The table below holds 9 films with (11-20) faces. Its columns give the ionisation energy, surface energy and electron affinity. The values come from calculations with PBEsol in GPAW 26.7.0.

| crystal | crystal structure | film | ionisation energy (eV) | surface energy (J/m²) | electron affinity (eV) |
|---|---|---|---|---|---|
| KNbS2(11-20) | P6_3/mmc | 6.8 Å | 2.60 | 1.11 | 2.46 |
| Li2AlGa2As(11-20) | P3m1 | 4.3 Å | 3.62 | 0.71 | 3.55 |
| Al3Sb2As(11-20) | P3m1 | 6.4 Å | 5.08 | 0.67 | 5.04 |
| AlGa2SbAs2(11-20) | P3m1 | 6.2 Å | 5.01 | 0.67 | 4.92 |
| Ba2PCl(11-20) | R-3m | 9.2 Å | 3.01 | 0.60 | 1.86 |
| AlInSbP(11-20) | R3m | 6.3 Å | 5.01 | 0.51 | 4.90 |
| BiSb3(11-20) | R3m | 8.7 Å | 4.32 | 0.40 | 4.24 |
| Zn2PI(11-20) | R3m | 8.1 Å | 5.47 | 0.34 | 3.54 |
| Li2BrCl(11-20) | P3m1 | 4.0 Å | 7.47 | 0.19 | 1.96 |

The electron affinity is largest for Al3Sb2As(11-20) (5.04 eV). It is smallest for Ba2PCl(11-20) (1.86 eV). The electron affinity does not follow the ionisation energy in any clear way. Neither rises nor falls with the other. The 4 crystals that contain antimony have a mean electron affinity of 4.78 eV. The others have a mean of 2.67 eV.